Here you find 10 crystals of space group P4/mmm that contain sulfur with their formation energy and lattice parameter a, all calculated with LDA using VASP 6.6.1.

```
crystal       formation energy (eV/atom)  a (Å)
CaMnSO2                           -1.909   3.70
GeSnSeS                           -0.313   4.00
SrMnSO2                           -1.844   3.86
GeSn2PbSe2S2                      -0.413   4.08
BaMnSO2                           -1.784   3.99
SrFeSO2                           -1.674   3.88
WMoS6                             -0.127   4.61
GeSnS2                            -0.406   3.91
Sn2Pb2Te2SeS                      -0.343   4.34
TiPbSO2                           -2.012   3.90
```

On the whole, lattice parameter a rises with formation energy in this table, though not in every case. Compare SrMnSO2 with TiPbSO2: with formation energy values of -1.844 eV/atom and -2.012 eV/atom, the formation energy of SrMnSO2 is higher. Its lattice parameter a, however, is smaller, at 3.86 Å against 3.90 Å. Of all entries, WMoS6 has the largest lattice parameter a, at 4.61 Å, and CaMnSO2 the smallest, at 3.70 Å. Averaged over the 5 crystals that contain oxygen, the lattice parameter a is 3.87 Å, against 4.19 Å for the rest. Whether all of these crystals can be made is not something these calculations show. Some of them exist only on paper.